For 10 crystals that contain indium, the band gap and effective hole mass were calculated with r2SCAN+D3(BJ) using the unnamed code and are given below.

```
crystal            band gap (eV)  hole mass (mₑ)
Sc3InN4 (P-6m2)            1.752           0.340
AlInCu2S4 (P-3m1)          1.413           0.746
YSc2InN4 (P2/m)            1.186           0.441
Ga3InSe4 (P3m1)            1.158           0.298
In2SeS (P6_3mc)            1.057           0.299
In2SeS (R3m)               1.015           0.282
In8Se5S3 (P3m1)            0.961           0.272
AlIn3N4 (Pm)               0.759           0.288
AlGa2In3Sb6 (C2)           0.416           0.070
AlGa2In3Sb6 (Cm)           0.395           0.082
```

The band gap ranges from 0.395 eV for AlGa2In3Sb6 (Cm) to 1.752 eV for Sc3InN4. Crystals with a larger band gap tend to have a larger effective hole mass as well.

An exception is formed by Sc3InN4 and AlInCu2S4: Sc3InN4 has the larger band gap (1.752 eV against 1.413 eV), yet its effective hole mass is smaller (0.340 mₑ against 0.746 mₑ). Crystals that contain gallium, 3 in number, average 0.656 eV in band gap, while the remaining crystals average 1.163 eV.